**Films that contain silicon and their calculated surface energy relative to the bulk and H2 and band gap**

In this experiment the surface energy relative to the bulk and H2 and band gap of 8 films that contain silicon were computed with PBEsol, and VASP 6.6.1 was used for all runs. The table collects the results.

| crystal | crystal structure | film | surface energy against bulk and H2 (J/m²) | band gap (eV) |
|---|---|---|---|---|
| Si5Ge(100) | I-4m2 | 3.9 Å, H-capped | 0.19 | 2.014 |
| Si2Sn(100) | I-4m2 | 4.1 Å, H-capped | 0.24 | 1.296 |
| SiGe(010) | Cm | 5.9 Å, H-capped | 0.25 | 1.331 |
| SiGe2Sn3(11-20) | P3m1 | 4.3 Å, H-capped | 0.27 | 1.606 |
| SiGe3(11-20) | P3m1 | 7.9 Å, H-capped | 0.29 | 1.361 |
| SiSn(11-20) | wurtzite | 4.2 Å, H-capped | 0.30 | 2.644 |
| SiGe4Sn(010) | Imm2 | 4.1 Å, H-capped | 0.30 | 1.333 |
| Si3Sn(001) | Pmma | 11.4 Å, H-capped | 0.69 | 0.000 |

For this set of crystals, knowing the band gap says little about the surface energy relative to the bulk and H2. No crystal here exceeds Si3Sn(001) in surface energy relative to the bulk and H2, which reaches 0.69 J/m², and none falls below Si5Ge(100), which comes to 0.19 J/m².